## The gap between filled and empty levels and maximum atomic spin moment of point defects in crystals that contain silicon

Using VASP and PBEsol, we obtained the gap between filled and empty levels and maximum atomic spin moment of 12 point defects in crystals that contain silicon, listed in the table that follows.

\begin{tabular}{lrrrr}
\hline
crystal & crystal structure & defect & gap between filled and empty levels (eV) & max. spin moment of an atom (μB) \\
\hline
CaLi2SiO4 & I-42m & Ca-on-Li antisite, cell of 32 atoms & 0.00 & 0.17 \\
Ge2SiN4 & Cc & Ga-doped, cell of 28 atoms & 0.00 & 0.09 \\
Si2GeN4 & Pm & N vacancy (site 1 of 8), cell of 27 atoms & 0.02 & 0.15 \\
Mg2SiSnN4 & I-4 & Ga-doped, cell of 32 atoms & 0.00 & 0.10 \\
Si2N2O & Cmc2\_1 & Rh-doped, cell of 30 atoms & 0.52 & 0.51 \\
BaSi2 & Pnma & Mo-doped, cell of 24 atoms & 0.00 & 1.10 \\
SiC & wurtzite & C vacancy, cell of 47 atoms & 0.00 & 0.17 \\
Zr3SiO8 & P-43m & Ga-doped, cell of 48 atoms & 0.00 & 0.04 \\
Si2Ge3Sn & Imm2 & Ta-doped, cell of 30 atoms & 0.00 & 0.54 \\
MgSiO3 & C2/m & Si vacancy, cell of 29 atoms & 0.00 & 0.26 \\
SiGe & Pmma & Ta-doped, cell of 32 atoms & 0.00 & 0.46 \\
FeSi & P2\_13 & Si-on-Fe antisite, cell of 32 atoms & 0.00 & 0.41 \\
\hline
\end{tabular}

At the top end of the maximum atomic spin moment values sits Mo-doped BaSi2 with 1.10 μB. At the bottom end is Ga-doped Zr3SiO8 with 0.04 μB. The maximum atomic spin moment and the gap between filled and empty levels vary largely independently of each other across the table.